For 11 crystals of space group C222 that contain oxygen we ran HSE06 calculations in the unnamed plane-wave code. The table shows the resulting band gaps. The crystal structures had been relaxed with PBEsol before these calculations. The mean atomic mass does not come out of the calculations but follows from the chemical formula.

| crystal | band gap (eV) | mean atomic mass (u) |
|---|---|---|
| Hf2TiO6 | 6.04 | 55.6 |
| ZrHf2TiO8 | 4.62 | 52.0 |
| ZrHfNb2O8 | 0.00 | 48.6 |
| ZrHfGe2O8 | 4.75 | 45.2 |
| Zr2HfTiO8 | 4.66 | 44.7 |
| ZrHfTi2O8 | 3.78 | 41.1 |
| Ge2SnO6 | 4.39 | 40.0 |
| Ti2SnO6 | 5.23 | 34.5 |
| ZrTiGe2O8 | 4.55 | 34.4 |
| TiSi2O6 | 6.02 | 22.2 |
| TiC2O6 | 4.38 | 18.7 |

We do not see any clear link between mean atomic mass and band gap for these crystals.